## Change in volume per atom, distance to the site's neighbours, maximum gap near the Fermi level and maximum atomic spin moment across point defects in crystals that contain oxygen

The table lists change in volume per atom, distance to the site's neighbours, maximum gap near the Fermi level and maximum atomic spin moment for 8 point defects in crystals that contain oxygen. All values were calculated with PBEsol in the unnamed code.

```
crystal     crystal structure                      defect  change in volume (%)  mean distance to neighbours (Å)  max. gap near the Fermi level (eV)  max. spin moment of an atom (μB)
SiO2                     Ibam  Ga-doped, cell of 54 atoms                  1.88                            1.802                                 5.3                               0.1
Mg2SiO4                 P-3m1                    12.5% In                  1.96                            2.036                                 4.2                               0.2
SiGeO4                     C2                    12.5% Al                  1.84                            1.738                                 3.8                               0.2
HfTi3O8                  Amm2                     12.5% F                 -3.20                            1.967                                 2.9                               0.3
HfO2                 P4_2/nmc  Cr-doped, cell of 24 atoms                 -2.21                            1.833                                 1.6                               1.7
MgTa2O6                Pmn2_1   P-doped, cell of 36 atoms                  1.87                            2.454                                 1.4                               0.3
Mg3Zn2CdO6               P3m1                     4.17% N                  0.29                            2.125                                 0.9                               0.4
Mg2Zn5O7                  R3m  Ag-doped, cell of 42 atoms                  1.23                            2.191                                 0.8                               0.3
```

No crystal in the table exceeds Ga-doped SiO2 in maximum gap near the Fermi level, at 5.3 eV. None falls below Ag-doped Mg2Zn5O7, at 0.8 eV. Maximum atomic spin moment and maximum gap near the Fermi level run in opposite directions, as a rule. A larger maximum atomic spin moment mostly comes with a smaller maximum gap near the Fermi level. One exception is Cr-doped HfO2. Its maximum atomic spin moment is larger than that of Ag-doped Mg2Zn5O7, 1.7 μB against 0.3 μB. Yet its maximum gap near the Fermi level is larger, 1.6 eV against 0.8 eV. Of the crystals, 3 contain silicon. Their mean maximum gap near the Fermi level is 4.4 eV, against 1.5 eV for the others.